## Formation energy and mean nearest-neighbour distance for crystals that contain nickel

Each row is one of 10 crystals that contain nickel. The columns hold formation energy and mean nearest-neighbour distance. The values come from SevenNet-l3i5 calculations run in SevenNet.

```
crystal             formation energy (eV/atom)  mean nearest-neighbour distance (Å)
VCo2Ni2Si3 (Pm)                         -0.443                                 2.31
MnFe5Co2NiPt (Pm)                       -0.063                                 2.40
Fe3CoNiPd (Cm)                          -0.069                                 2.45
CoNi2W (F-43m)                          -0.014                                 2.50
NiCu (P4/mmm)                            0.030                                 2.51
AlNiCu2 (Cmmm)                          -0.212                                 2.52
InNi6SnBiSb (Pmm2)                      -0.070                                 2.52
Ni3Ir (Cu3Au type)                       0.053                                 2.54
KNi2Se2 (I4/mmm)                        -0.539                                 2.58
Ni3Bi4 (C2/m)                           -0.008                                 2.74
```

Knowing the formation energy of a crystal here says little about its mean nearest-neighbour distance. The mean nearest-neighbour distance ranges from 2.31 Å for VCo2Ni2Si3 to 2.74 Å for Ni3Bi4.